The following table covers 11 crystals that contain chromium. It shows their calculated elastic constant C44, elastic constant C11, elastic constant C13 and minimum optical phonon frequency, obtained with PBE in the unnamed code.

```
crystal,structure,C44 (GPa),C11 (GPa),C13 (GPa),min. optical phonon at Γ (cm⁻¹)
Ta6Cr7,R-3m,74.1,334.82,173.58,74.86
Nb2CrWN2,P4mm,131.1,533.34,155.51,123.85
CrWO6,P4/mmm,67.5,517.76,54.26,-563.42
Ti4CrFe2Ni,R3m,84.7,266.43,135.65,158.26
VCr2AlO6,R3,123.2,364.08,148.62,232.73
NbCrW2P2,P4mm,91.4,368.26,87.66,93.41
NbCr2WN2,P4/nmm,75.0,549.28,146.51,43.73
CrN,WC type,169.1,678.24,148.97,558.92
Cr7Mo6,R-3m,70.0,371.36,179.00,90.64
Cr2CN,P4/mmm,105.8,440.07,124.74,104.02
Cr7W6,R-3m,98.2,423.08,186.13,76.06
```

CrN has the highest minimum optical phonon frequency in the table, 558.92 cm⁻¹. At the other end, CrWO6 has the lowest minimum optical phonon frequency, -563.42 cm⁻¹. For most crystals here, the minimum optical phonon frequency and the elastic constant C44 change in the same direction. A higher minimum optical phonon frequency usually comes with a higher elastic constant C44. Not every pair fits. Compare Ti4CrFe2Ni (minimum optical phonon frequency 158.26 cm⁻¹, elastic constant C44 84.7 GPa) with Cr2CN (minimum optical phonon frequency 104.02 cm⁻¹, elastic constant C44 105.8 GPa). The minimum optical phonon frequency is higher for Ti4CrFe2Ni, and yet the elastic constant C44 is lower. Likewise, compare Cr7Mo6 with NbCr2WN2. The minimum optical phonon frequency is higher for Cr7Mo6, at 90.64 cm⁻¹ rather than 43.73 cm⁻¹. The elastic constant C44 does not follow this order. It is lower for Cr7Mo6, 70.0 GPa against 75.0 GPa. For the minimum optical phonon frequency, a mean of -45.27 cm⁻¹ holds for the 5 crystals that contain tungsten, and a mean of 203.24 cm⁻¹ for the others.

Read the negative entries with care. Each one marks an imaginary frequency, so the structure, as given, is not stable. It is worth remembering that some of these crystals exist only on paper. Calculations of this kind cannot show whether all of them can be made.